This table lists the band gaps of 8 crystals that contain potassium, as calculated with PBE in FLEUR MaX-R8.1. All calculations start from structures relaxed with PBEsol. Mean atomic masses in the table follow from the formulas and are not results of the calculations.

```
crystal                    mean atomic mass (u)  band gap (eV)
KNa (CsCl type)                           31.04           0.00
K2CoAgF6 (Fm-3m)                          35.90           0.00
KNaSb2O6 (R3)                             40.16           2.82
KCu3O2 (R-3m)                             43.62           1.32
K2TaNbO6 (Pmm2)                           44.80           2.00
CsK3Cl4 (Pm-3m)                           49.00           4.71
KNbSe3 (R3m)                              73.78           0.00
KTaSe3 (cubic perovskite)                 91.39           0.00
```

Mean atomic mass shows no clear dependence on band gap here.

Typically, PBE underestimates band gaps relative to measurement. As with all such calculations, the results say nothing about whether every crystal here can be made, and some are only on paper.